For each of 12 crystals of three elements, the mean nearest-neighbour distance and formation energy were calculated with revPBE using Quantum ESPRESSO and are given in the table below.

| crystal | mean nearest-neighbour distance (Å) | formation energy (eV/atom) |
|---|---|---|
| B2AsN (P-4m2) | 1.7922 | 0.186 |
| WSi3C4 (P-43m) | 1.9419 | 0.243 |
| YAlO3 (R-3c) | 1.9869 | -3.111 |
| LaAlO3 (R-3c) | 2.0477 | -3.111 |
| HfTaC2 (P4/mmm) | 2.2772 | -0.830 |
| ZrHfC2 (P4/mmm) | 2.3475 | -0.947 |
| GeSn2C (P-4m2) | 2.3974 | 0.638 |
| LiInS2 (I-42d) | 2.4929 | -0.921 |
| CoRu2Mo (P-6m2) | 2.6271 | 0.130 |
| LiMg2Pt (Heusler) | 2.8040 | -0.610 |
| Mg2AlPd (F-43m) | 2.8188 | -0.387 |
| LiInTe2 (I-42d) | 2.8258 | -0.665 |

The formation energy does not follow the mean nearest-neighbour distance in any clear way here. For the 3 crystals that contain aluminium, the mean formation energy is -2.203 eV/atom, compared with -0.308 eV/atom for the others.